This memo reports the formation energy and band gap of 10 crystals of space group Immm. All values were calculated with LDA using Quantum ESPRESSO.

```
crystal    formation energy (eV/atom)  band gap (eV)
Si3SnO8                         -2.74          3.894
Hf3TiO8                         -3.77          2.661
Zr2GeSnO8                       -2.83          1.863
Sc3In2N5                        -1.36          0.890
Sc6InN7                         -1.98          0.254
Sb4Te3S3                         0.01          0.000
VNi2                            -0.28          0.000
TaPd2                           -0.51          0.000
NiMo2B2                         -0.54          0.000
Ta2VC3                          -0.59          0.000
```

Averaged over the 3 crystals that contain oxygen, the band gap is 2.806 eV. For the others, the average is 0.163 eV. A tendency is apparent: where the formation energy is higher, the band gap is usually smaller. One exception is Si3SnO8, compared with Hf3TiO8. Although the formation energy of Si3SnO8 is higher (-2.74 eV/atom against -3.77 eV/atom), its band gap (3.894 eV) is larger than that of Hf3TiO8 (2.661 eV).

Calculated with LDA, band gaps usually come out smaller than in measurement.